## Reading a table of crystals that contain oxygen: band gap and net spin moment per atom

Consider the following 9 crystals that contain oxygen. Their band gap and net spin moment per atom were calculated using the unnamed plane-wave code at the HSE06 level, and the results are given in the table. The crystal structures had been relaxed beforehand with r2SCAN.

```
crystal            band gap (eV)  net moment per atom (μB)
LaFe2BiO6 (R3)               2.4                      1.00
LaMnO3 (R-3c)                0.0                      0.80
KHf2FeO6 (Amm2)              2.8                      0.50
Na2CoSnO4 (C2/m)             3.0                      0.38
VO2 (Pbca)                   1.7                      0.33
MgCd2NiO4 (P3m1)             0.0                      0.25
ZrRuPb2O6 (Fm-3m)            0.0                      0.20
VSnO4 (P-42_1m)              2.8                      0.17
LuMoO4 (Cmmm)                1.7                      0.17
```

No clear tendency links the net spin moments per atom to the band gaps of these crystals.